# The maximum gap near the Fermi level and defect formation energy of point defects in crystals that contain tellurium from calculation

Collected below are the maximum gap near the Fermi level and defect formation energy of 16 point defects in crystals that contain tellurium, obtained from rev-vdW-DF2 calculations carried out with Quantum ESPRESSO.

| crystal | crystal structure | defect | max. gap near the Fermi level (eV) | defect formation energy (eV) |
|---|---|---|---|---|
| WMo3Te8 | Pmm2 | Mo interstitial, cell of 25 atoms | 0.264 | 2.866 |
| MoTeSe | P-3m1 | F interstitial, cell of 25 atoms | 0.221 | -0.750 |
| Sc2Ge2Te5 | P-3m1 | Te vacancy (next to 6 Ge), cell of 35 atoms | 0.303 | 2.414 |
| SnBiSbTe4 | R3m | Te vacancy (next to 3 Bi), cell of 27 atoms | 0.309 | 1.590 |
| ScGe2SbTe5 | P3m1 | Te vacancy (next to 3 Ge and 3 Sc), cell of 35 atoms | 0.536 | 2.756 |
| MoTe2 | P6_3/mmc | H interstitial, cell of 25 atoms | 0.578 | 0.601 |
| MgSnTeS | R3m | S-on-Te antisite, cell of 28 atoms | 0.334 | -0.694 |
| GeBi2Sb2Te7 | P3m1 | Sb-on-Bi antisite (site 1 of 2), cell of 36 atoms | 0.234 | 0.245 |
| W2Mo2Te3Se5 | Cm | Te-on-Se antisite (site 1 of 5), cell of 24 atoms | 0.722 | 0.820 |
| WTeSe | P-6m2 | Te-on-Se antisite, −0.5% biaxial strain in the (0001) plane, cell of 24 atoms | 0.702 | 0.782 |
| Mo2Te3Se | P3m1 | Te interstitial, cell of 25 atoms | 0.410 | 3.611 |
| Ge2SbAsTe5 | P3m1 | Te vacancy (next to 3 Ge and 3 Sb), cell of 35 atoms | 0.288 | 1.832 |
| WMoTeSe3 | P3m1 | Li interstitial, cell of 25 atoms | 0.573 | -0.067 |
| WMoTe2Se2 | P3m1 | Mo-on-W antisite, +2.25% biaxial strain in the (0001) plane, cell of 24 atoms | 0.619 | -0.527 |
| GeSb2Te2Se2 | R3m | Te vacancy (next to 3 Ge and 3 Sb), cell of 27 atoms | 0.240 | 1.493 |
| WMoTe4 | P-6m2 | Li interstitial, cell of 25 atoms | 0.616 | -0.053 |

Within this set, the Te interstitial in Mo2Te3Se shows the highest defect formation energy and the F interstitial in MoTeSe the lowest. Across these crystals, maximum gap near the Fermi level and defect formation energy appear to vary independently of one another.

The defects are neutral, and their energies refer to atoms exchanged with the pure elements.